## Table of band gap and ionisation energy for films that contain silicon

Calculations with HSE06@PBE in GPAW gave the band gap and ionisation energy of 6 films that contain silicon. These values are collected in the table. The structures used here come from an earlier relaxation with PBE.

```
crystal       crystal structure              film  band gap (eV)  ionisation energy (eV)
MgSiN2(110)               I-42d             4.9 Å           3.20                     5.9
SiSn(10-10)            wurtzite   3.7 Å, H-capped           2.12                     5.3
SiGe3(10-10)             P6_3mc   3.5 Å, H-capped           2.35                     5.3
Si2N2O(110)              Cmc2_1             4.7 Å           4.78                     7.7
Si4Ge(100)                 C2/m  16.9 Å, H-capped           1.50                     5.0
SiO2(001)              P4_32_12             5.3 Å           5.24                     9.4
```

The band gap is largest for SiO2(001) and smallest for Si4Ge(100). The values are 5.24 eV and 1.50 eV. Where the ionisation energy is higher, the band gap is mostly larger too.